Densities of states near the Fermi level for a set of crystals of space group R-3m

We report the densities of states near the Fermi level of 20 crystals of space group R-3m, calculated at the r2SCAN level with GPAW 26.7.0. The mean atomic mass is not a calculated result but follows directly from the formula.

| crystal | DOS within 0.2 eV of the Fermi level (states/eV per atom) | mean atomic mass (u) |
|---|---|---|
| PtRu | 1.38 | 148.1 |
| PdRu | 1.34 | 103.7 |
| NiRu | 1.21 | 79.9 |
| CuPtO2 | 0.83 | 72.7 |
| BaAgF6 | 0.68 | 44.9 |
| InFe6Si | 0.56 | 59.7 |
| ZnP3 | 0.49 | 39.6 |
| W3Mo | 0.44 | 161.9 |
| TaVC2 | 0.40 | 64.0 |
| GaBAs2 | 0.37 | 57.6 |
| AlHgO2 | 0.35 | 64.9 |
| AgSn2As2 | 0.32 | 99.0 |
| Cu3Pd3Sn2 | 0.29 | 93.4 |
| Cu2AgSn | 0.22 | 88.4 |
| In2PTe | 0.20 | 97.1 |
| Li3In2 | 0.20 | 50.1 |
| SrCu4As2 | 0.20 | 70.2 |
| Zn2SeS | 0.19 | 60.4 |
| CoPdO2 | 0.13 | 49.3 |
| ZnPbSe2 | 0.02 | 107.6 |

Among these crystals, PtRu has the highest density of states near the Fermi level (1.38 states/eV per atom) and ZnPbSe2 the lowest (0.02 states/eV per atom). Across these crystals, the mean atomic mass gives little guide to the density of states near the Fermi level. The 3 crystals that contain ruthenium have a mean density of states near the Fermi level of 1.31 states/eV per atom, compared with 0.35 states/eV per atom for the rest. Replacing one element by its heavier group neighbours raises the density of states near the Fermi level each time: NiRu 1.21 states/eV per atom, PdRu 1.34 states/eV per atom, PtRu 1.38 states/eV per atom.